**Crystals that contain molybdenum: densities of states near the Fermi level**

For this exercise we computed the densities of states near the Fermi level of 13 crystals that contain molybdenum with MS2, using GPAW 26.7.0, and collected the results in the following table. The crystal structures used here had been relaxed beforehand with PBEsol. Unlike the other columns, the mean atomic mass was not calculated but simply follows from the formula of each crystal.

| crystal | structure | DOS within 0.2 eV of the Fermi level (states/eV per atom) | mean atomic mass (u) |
|---|---|---|---|
| MoSiC2 | R3m | 0.4 | 37 |
| TiMoN2 | P-6m2 | 0.3 | 43 |
| K2MoCl6 | Fm-3m | 0.6 | 43 |
| MoN | NiAs type | 0.9 | 55 |
| CoMoSi | half-Heusler | 1.1 | 61 |
| MoP | WC type | 0.4 | 63 |
| MoSiGe | P4/mmm | 0.1 | 66 |
| TiMo | Cmmm | 1.1 | 72 |
| TaMoN2 | P-6m2 | 0.5 | 76 |
| WMoC | P3m1 | 0.5 | 97 |
| IrMoSi | half-Heusler | 0.7 | 105 |
| WMo2 | CdI2 type | 0.5 | 125 |
| W5Mo2 | C2/m | 0.5 | 159 |

If you compare the mean atomic mass with the density of states near the Fermi level, you will not find a consistent pattern in this table.